### Results for crystals that contain scandium: mean nearest-neighbour distance and formation energy

The table lists the mean nearest-neighbour distance and formation energy of 12 crystals that contain scandium, calculated with PBEsol in GPAW. The mean atomic mass in the table is fixed by the formula of each crystal, so no calculation is needed for it.

```
crystal       structure  mean nearest-neighbour distance (Å)  formation energy (eV/atom)  mean atomic mass (u)
Sr2ScNbO6          I4/m                                2.111                      -3.226                  40.9
ScInSi2O7          C2/c                                1.726                      -2.737                  29.8
ScMn2BiO6            R3                                2.026                      -1.977                  46.0
ScSnSbS4          I-4m2                                2.608                      -0.829                  59.1
ScSb2S4I         P4/mmm                                2.677                      -0.651                  68.0
ScPt3B            Pm-3m                                2.278                      -0.624                 128.2
ScIn3        Cu3Au type                                3.139                      -0.384                  97.4
ScNbSiGeTe8          Cm                                2.698                      -0.383                 104.9
Sr3Sc3In2C2       P-4m2                                2.584                      -0.096                  65.1
YSc             WC type                                3.320                       0.049                  66.9
YSc                R-3m                                3.349                       0.069                  66.9
LaSc3        Cu3Au type                                3.334                       0.088                  68.4
```

As a tendency, a larger mean nearest-neighbour distance goes with a higher formation energy. A few crystals may depart from it. Not every pair follows the tendency. ScSnSbS4 has the larger mean nearest-neighbour distance (2.608 Å, compared with 2.278 Å for ScPt3B), yet its formation energy is lower (-0.829 eV/atom, compared with -0.624 eV/atom).

Not all of these crystals are known to exist outside of calculations, and results of this kind do not decide whether they can be made.